Results for crystals of space group P3m1: mean nearest-neighbour distance, density and density of states near the Fermi level

For 7 crystals of space group P3m1, I calculated the mean nearest-neighbour distance, density and density of states near the Fermi level with PBE, using GPAW. The values are collected below. The mean atomic mass is not a result of the calculations. It follows directly from the formula.

```json
[
  {"crystal": "Sn5C", "mean nearest-neighbour distance (Å)": 2.5505, "mean atomic mass (u)": 100.9, "density (g/cm³)": 5.687, "DOS within 0.2 eV of the Fermi level (states/eV per atom)": 0.305},
  {"crystal": "Si2Ge3Pb", "mean nearest-neighbour distance (Å)": 2.4814, "mean atomic mass (u)": 80.2, "density (g/cm³)": 5.241, "DOS within 0.2 eV of the Fermi level (states/eV per atom)": 0.140},
  {"crystal": "ZrSiGe2", "mean nearest-neighbour distance (Å)": 2.5161, "mean atomic mass (u)": 66.1, "density (g/cm³)": 4.373, "DOS within 0.2 eV of the Fermi level (states/eV per atom)": 0.411},
  {"crystal": "SiGeSn2", "mean nearest-neighbour distance (Å)": 2.6133, "mean atomic mass (u)": 84.5, "density (g/cm³)": 4.872, "DOS within 0.2 eV of the Fermi level (states/eV per atom)": 0.244},
  {"crystal": "NbAlC2", "mean nearest-neighbour distance (Å)": 2.0624, "mean atomic mass (u)": 36.0, "density (g/cm³)": 4.773, "DOS within 0.2 eV of the Fermi level (states/eV per atom)": 0.158},
  {"crystal": "In2Au3Pd3Sn", "mean nearest-neighbour distance (Å)": 2.7580, "mean atomic mass (u)": 139.8, "density (g/cm³)": 11.931, "DOS within 0.2 eV of the Fermi level (states/eV per atom)": 0.312},
  {"crystal": "InAuSb2", "mean nearest-neighbour distance (Å)": 2.7422, "mean atomic mass (u)": 138.8, "density (g/cm³)": 7.063, "DOS within 0.2 eV of the Fermi level (states/eV per atom)": 0.573}
]
```

- The mean atomic mass and the density broadly rise together. Crystals with a higher mean atomic mass mostly also have a higher density.
- Compare ZrSiGe2 with NbAlC2. The mean atomic mass is 66.1 u for ZrSiGe2 and 36.0 u for NbAlC2, so it is higher for ZrSiGe2, yet the density of ZrSiGe2, 4.373 g/cm³, is lower than the 4.773 g/cm³ of NbAlC2.
- The density of ZrSiGe2 is lower than that of NbAlC2 despite its heavier atoms, because those atoms take up more room: a volume per atom of 25.118 Å³ against 12.516 Å³. Density is the mean atomic mass divided by the volume per atom, and here the difference in volume outweighs the difference in mass.
- Averaged over the 3 crystals that contain germanium, the density is 4.829 g/cm³. For the rest of the table the mean is 7.364 g/cm³.